Densities of states near the Fermi level of crystals of space group P4/mmm

For 8 crystals of space group P4/mmm, densities of states near the Fermi level were calculated with PBE using FLEUR and are tabulated below. The structures used here were relaxed with PBEsol in advance. The mean atomic mass requires no calculation, only the formula.

| crystal | DOS within 0.2 eV of the Fermi level (states/eV per atom) | mean atomic mass (u) |
|---|---|---|
| ZnPt | 0.214 | 130 |
| GaTlBi2 | 0.452 | 173 |
| CaLaSn6 | 0.465 | 111 |
| SrFeO2 | 0.467 | 44 |
| TaWN2 | 0.483 | 98 |
| Ti2Ta2NbRu5 | 0.620 | 106 |
| CaCoO2 | 0.747 | 33 |
| Fe3Co2Ni | 1.021 | 57 |

On the whole, the mean atomic mass is lower where the density of states near the Fermi level is higher. Ti2Ta2NbRu5 is an exception: its density of states near the Fermi level is higher than that of SrFeO2 (0.620 states/eV per atom against 0.467 states/eV per atom), yet its mean atomic mass is higher (106 u against 44 u). Although CaLaSn6 and SrFeO2 have almost equal density of states near the Fermi level (0.465 states/eV per atom, 0.467 states/eV per atom), the mean atomic mass is 111 u for CaLaSn6 and 44 u for SrFeO2. Of all entries, Fe3Co2Ni has the highest density of states near the Fermi level and ZnPt the lowest density of states near the Fermi level, at 1.021 states/eV per atom and 0.214 states/eV per atom.